### Formation energy, bulk modulus, density and mean nearest-neighbour distance of crystals that contain silicon

This table holds formation energy, bulk modulus, density and mean nearest-neighbour distance for 19 crystals that contain silicon. The values come from LDA calculations run in Quantum ESPRESSO.

| crystal | formation energy (eV/atom) | bulk modulus (GPa) | density (g/cm³) | mean nearest-neighbour distance (Å) |
|---|---|---|---|---|
| SiGe (zinc blende) | 0.0120 | 86 | 4.0 | 2.38 |
| PtIrSi (half-Heusler) | -0.6956 | 274 | 15.8 | 2.42 |
| Mg2Si (antifluorite) | -0.1714 | 59 | 2.1 | 2.71 |
| ZrSiO4 (I4_1/amd) | -3.5641 | 236 | 4.8 | 1.70 |
| NiSi2 (fluorite) | -0.4527 | 166 | 5.0 | 2.32 |
| NbRuSi (half-Heusler) | -0.3246 | 207 | 7.5 | 2.52 |
| TiSiC2 (P3m1) | -0.1088 | 199 | 3.7 | 1.90 |
| RuSi (P2_13) | -0.6925 | 237 | 8.5 | 2.36 |
| FeSi (CsCl type) | -0.6891 | 274 | 7.0 | 2.35 |
| RuMoSi (half-Heusler) | -0.2396 | 238 | 8.0 | 2.48 |
| TiSiO4 (Cmmm) | -3.2361 | 275 | 4.4 | 1.81 |
| Mg2SiGeO6 (R3) | -2.8309 | 202 | 4.5 | 1.84 |
| SiSe2O6 (P2_1/c) | -1.7222 | 51 | 4.2 | 1.73 |
| SiGe (P3m1) | 0.0152 | 85 | 4.0 | 2.37 |
| TiNiSi (half-Heusler) | -0.8439 | 182 | 5.5 | 2.37 |
| RuWSi (half-Heusler) | -0.1716 | 252 | 11.0 | 2.48 |
| VRuSi (half-Heusler) | -0.2468 | 208 | 6.7 | 2.43 |
| Co2IrSi3 (P4/mmm) | -0.4753 | 263 | 9.9 | 2.38 |
| SiGe (NiAs type) | 0.2898 | 85 | 4.8 | 2.59 |

There is a tendency for the bulk modulus to be higher in crystals whose density is higher. The tendency does not hold for NbRuSi and TiSiO4. The density of NbRuSi is higher, at 7.5 g/cm³ against 4.4 g/cm³, but its bulk modulus is lower: 207 GPa against 275 GPa. For the bulk modulus, the two ends of the table are SiSe2O6 at 51 GPa and TiSiO4 at 275 GPa. For the 4 crystals that contain germanium, the mean bulk modulus is 114 GPa. For all other crystals it is 208 GPa.